Volume per atom and Debye temperature of crystals of space group Pmmm

Here are 9 crystals of space group Pmmm together with their volume per atom and Debye temperature. These values are calculated, not measured: the method is PBEsol, and the program is VASP.

| crystal | volume per atom (Å³) | elastic Debye temperature (K) |
|---|---|---|
| CoNiRu2 | 11.841 | 534.91 |
| Fe2PdPt | 13.290 | 389.63 |
| HfTiB4 | 9.108 | 876.97 |
| AlCuRh | 15.711 | 372.63 |
| AlCuIr | 16.062 | 332.87 |
| AlNiCu | 13.946 | 416.06 |
| NbCoIrRu | 13.540 | 476.85 |
| Co3Ag | 12.064 | 394.09 |
| Nb2AlCu | 15.451 | 373.09 |

If we sort by Debye temperature, HfTiB4 comes out on top with 876.97 K and AlCuIr ends up last with 332.87 K. In most rows, the Debye temperature is lower when the volume per atom is larger. This is a tendency rather than a strict rule. An exception appears with AlNiCu and Fe2PdPt. Although AlNiCu has the larger volume per atom (13.946 Å³ against 13.290 Å³), its Debye temperature of 416.06 K is higher than the 389.63 K of Fe2PdPt. Likewise, compare NbCoIrRu with Co3Ag. Although NbCoIrRu has the larger volume per atom of the two (13.540 Å³ against 12.064 Å³), its Debye temperature is higher (476.85 K against 394.09 K).